Computed maximum shift of a host atom and outward shift of the neighbours for point defects in crystals that contain oxygen

Below are the maximum shift of a host atom and outward shift of the neighbours of 9 point defects in crystals that contain oxygen. All values come from calculations with PET-MAD-S 1.6 in UPET 0.3.1.

```
crystal     crystal structure                                             defect  max. shift of a host atom (Å)  mean outward shift of neighbours (Å)
HfSn3O8                  Cmmm  Hf-on-Sn antisite (site 1 of 2), cell of 24 atoms                           0.02                                 0.014
Li3VO4                 Pmn2_1                 Li-on-V antisite, cell of 32 atoms                           1.60                                -0.297
HfGe2SnO8                Cmm2  Hf-on-Ge antisite (site 2 of 2), cell of 24 atoms                           0.16                                 0.121
RbW2O6                  Fm-3m                       Rb vacancy, cell of 35 atoms                           0.04                                -0.020
ScAlGaInO6                 R3                Al-on-In antisite, cell of 40 atoms                           0.22                                -0.164
SiGe2SnO8                  C2                Si-on-Ge antisite, cell of 24 atoms                           0.15                                -0.122
WO3                   P-42_1m                        W vacancy, cell of 31 atoms                           2.21                                -0.329
AlGaIn2O6                  Cm  Al-on-In antisite (4-fold site), cell of 30 atoms                           0.36                                -0.241
RuO2                 P4_2/mnm                       Ru vacancy, cell of 23 atoms                           0.23                                 0.178
```

Of all entries, the Ru vacancy in RuO2 shows the largest outward shift of the neighbours and the W vacancy in WO3 the smallest, with 0.178 Å and -0.329 Å respectively. Where the maximum shift of a host atom is larger, the outward shift of the neighbours is usually smaller. An exception is the Ru vacancy in RuO2 against the Rb vacancy in RbW2O6: the Ru vacancy in RuO2 has the larger maximum shift of a host atom of the two (0.23 Å against 0.04 Å), yet its outward shift of the neighbours of 0.178 Å is larger than that of the Rb vacancy in RbW2O6 (-0.020 Å).